For 7 crystals of space group Imm2 that contain sulfur we calculated the lattice parameter a and band gap with revTPSS, using VASP, and the results are collected in the following table. The mean atomic mass in the table is not a result of the calculations. It follows directly from the formula.

| crystal | a (Å) | band gap (eV) | mean atomic mass (u) |
|---|---|---|---|
| Zn2Hg2SnS5 | 3.98 | 0.73 | 81.09 |
| Zn2Hg2PbS5 | 4.05 | 1.06 | 89.94 |
| Zn2CdHg2S5 | 4.01 | 0.70 | 80.47 |
| MgZn2Hg2S5 | 3.99 | 1.14 | 71.65 |
| Cd3TeSeS | 4.40 | 0.68 | 95.98 |
| Zn3TeSeS | 4.04 | 1.34 | 72.46 |
| Hg3TeSeS | 4.44 | 0.00 | 140.07 |

The mean atomic mass and the lattice parameter a mostly rise together here. Zn2Hg2SnS5 and Zn3TeSeS go against this. Although Zn2Hg2SnS5 has the higher mean atomic mass of the two, 81.09 u against 72.46 u, its lattice parameter a is smaller, 3.98 Å against 4.04 Å. Hg3TeSeS has the largest lattice parameter a here, 4.44 Å, while Zn2Hg2SnS5 has the smallest lattice parameter a, 3.98 Å.